### Films that contain tantalum: calculated work function, density of states near the Fermi level and surface energy

The following table contains calculated work function, density of states near the Fermi level and surface energy for 8 films that contain tantalum. All calculations used PBEsol and were run in Quantum ESPRESSO.

| crystal | crystal structure | film | work function (eV) | DOS within 0.2 eV of the Fermi level (states/eV per atom) | surface energy (J/m²) |
|---|---|---|---|---|---|
| Ta3Mo2(010) | Fmmm | 4.6 Å | 4.69 | 1.3 | 2.832 |
| TaNb3Mo2(11-20) | P-3m1 | 6.8 Å | 4.69 | 1.0 | 2.739 |
| Ta2Be(101) | I4/mcm | 7.5 Å | 4.13 | 1.0 | 3.128 |
| Ta2Nb2CN3(010) | C2/m | 6.0 Å | 4.08 | 0.6 | 3.089 |
| TaWSi4(100) | C2/m | 8.0 Å | 4.32 | 0.5 | 2.423 |
| Ta2VN3(10-11) | P-62m | 9.6 Å | 3.91 | 0.4 | 2.659 |
| TaNiSi(110) | half-Heusler | 7.9 Å | 4.91 | 0.4 | 2.083 |
| TiTa2Nb2N5(100) | C2/m | 3.5 Å | 3.48 | 0.4 | 1.939 |

Crystals with a higher density of states near the Fermi level generally also have a higher surface energy, although the trend is not without exceptions. A comparison of Ta3Mo2(010) and Ta2Be(101) runs against this tendency. Ta3Mo2(010) has the higher density of states near the Fermi level of the two (1.3 states/eV per atom against 1.0 states/eV per atom), while its surface energy (2.832 J/m²) is lower than that of Ta2Be(101) (3.128 J/m²). The values of surface energy span the interval between 1.939 J/m², for TiTa2Nb2N5(100), and 3.128 J/m², for Ta2Be(101).